Crystals of three elements and their calculated shear modulus, volume per atom, minimum optical phonon frequency and density

The following table gives calculated values of shear modulus, volume per atom, minimum optical phonon frequency and density for 12 crystals of three elements. The calculations were carried out in GPAW 26.7.0 at the PBE level.

```
crystal,structure,shear modulus (GPa),volume per atom (Å³),min. optical phonon at Γ (cm⁻¹),density (g/cm³)
TiGeO3,cubic perovskite,82.67,11.704,-239,4.78
Ru2SiAs,Heusler,92.60,13.699,156,9.25
NiMoSi,half-Heusler,44.87,14.674,237,6.89
MoSiAs,P4/nmm,83.45,15.579,123,7.07
Al2AsP,P-4m2,43.12,22.209,120,2.99
HgAl2Se4,spinel,24.67,23.777,51,5.69
Al4SbAs3,Pmm2,36.50,25.090,68,3.76
Al2SbP,P-4m2,36.28,25.139,98,3.41
NaAgTe,P4/nmm,11.31,26.128,31,5.48
CdHgS2,P3m1,16.36,26.483,33,5.91
ZrMoTe8,P422,21.07,30.301,58,6.62
AlIn2Sb3,I-4m2,21.92,33.906,39,5.08
```

Crystals with a larger volume per atom tend to have a lower shear modulus, although the trend is not strict. Not all crystals follow the trend, as AlIn2Sb3 and NaAgTe show. The volume per atom is larger for AlIn2Sb3 (33.906 Å³ versus 26.128 Å³), but the shear modulus of AlIn2Sb3, 21.92 GPa, is higher than that of NaAgTe, 11.31 GPa. The shear modulus spans a range from 11.31 GPa for NaAgTe up to 92.60 GPa for Ru2SiAs. The 3 crystals that contain silicon have a mean shear modulus of 73.64 GPa, while the remaining crystals average 32.66 GPa.

In the table of phonon frequencies that follows, a negative entry stands for an imaginary frequency. Where such a value occurs, the structure is not stable in the form in which it was computed.